### Computed band gaps across crystals that contain nitrogen

The values below are band gaps of 11 crystals that contain nitrogen, computed with RPBE as implemented in VASP. The crystal structures were relaxed beforehand with a different method, PBEsol. The column for mean atomic mass is derived from the formula alone.

```
crystal,structure,mean atomic mass (u),band gap (eV)
BN,zinc blende,12,4.494
Y6ScGaN8,C2/m,48,0.379
TiTlCuN2,P-4m2,69,0.000
Y6ScInN8,C2/m,50,0.556
Si5GeN8,Pm,23,4.077
Nb3CN2,P-3m1,53,0.000
Ti2Nb2CN3,Pmmm,42,0.000
ScAlGaN3,Imm2,31,1.722
Y6ScAlN8,C2/m,45,0.248
Ge3N4,P6_3/m,39,2.215
Sc3In2N5,Immm,43,1.066
```

Most crystals with a higher mean atomic mass show a smaller band gap, although the pattern is not strict. Y6ScInN8 has a higher mean atomic mass than Ti2Nb2CN3 (50 u against 42 u), yet its band gap is larger: 0.556 eV against 0.000 eV. Down one group, with everything else unchanged, the band gap rises throughout: Y6ScAlN8 0.248 eV, Y6ScGaN8 0.379 eV, Y6ScInN8 0.556 eV.